## Calculated transverse speed of sound, elastic constant C13 and elastic constant C11 of crystals of four elements

We calculated the transverse speed of sound, elastic constant C13 and elastic constant C11 of 15 crystals of four elements using PET-MAD-S 1.6 as implemented in UPET 0.3.1, and the results are collected in the following table.

\begin{tabular}{lrrr}
\hline
crystal & transverse speed of sound (km/s) & C13 (GPa) & C11 (GPa) \\
\hline
ZrHf4CN4 (R3m) & 3.42 & 148.0 & 401.1 \\
AlIn2SbAs2 (P3m1) & 2.22 & 32.5 & 89.3 \\
V2WCN2 (P3m1) & 4.90 & 112.1 & 592.4 \\
GaIn2As2P (P3m1) & 2.43 & 33.1 & 104.2 \\
ScAl2GaN4 (P-42m) & 4.71 & 147.1 & 248.9 \\
Mg3Cd5SeS7 (R3m) & 2.04 & 41.6 & 84.8 \\
CaSnNCl (R3m) & 1.91 & 7.8 & 89.7 \\
LuCdCuAs2 (P3m1) & 1.80 & 46.2 & 123.7 \\
BaZn2TeC (P3m1) & 2.13 & 34.7 & 79.2 \\
NaScAg2P2 (P-62m) & 2.63 & 43.3 & 133.0 \\
Zn2Cd2Te3Se (R3m) & 1.79 & 27.8 & 71.8 \\
Al2GaSbP2 (P3m1) & 3.23 & 35.4 & 123.8 \\
Zr2TaSi3C6 (P3m1) & 3.60 & 93.8 & 333.9 \\
Mg3Cd3Te5Se (P3m1) & 1.57 & 26.6 & 52.5 \\
Zr2Mo2SiC3 (P6\_3mc) & 4.02 & 137.2 & 337.2 \\
\hline
\end{tabular}

Across the table, the elastic constant C11 generally follows the transverse speed of sound: where the transverse speed of sound is higher, the elastic constant C11 is usually higher too. For AlIn2SbAs2 and LuCdCuAs2 the tendency does not hold. With 2.22 km/s, the transverse speed of sound of AlIn2SbAs2 is higher than the 1.80 km/s of LuCdCuAs2, yet its elastic constant C11, 89.3 GPa, is lower than 123.7 GPa.

The 4 crystals that contain cadmium have a mean transverse speed of sound of 1.80 km/s, while the remaining ones average 3.20 km/s. The highest transverse speed of sound in the table is found for V2WCN2, at 4.90 km/s, and the lowest for Mg3Cd3Te5Se, at 1.57 km/s.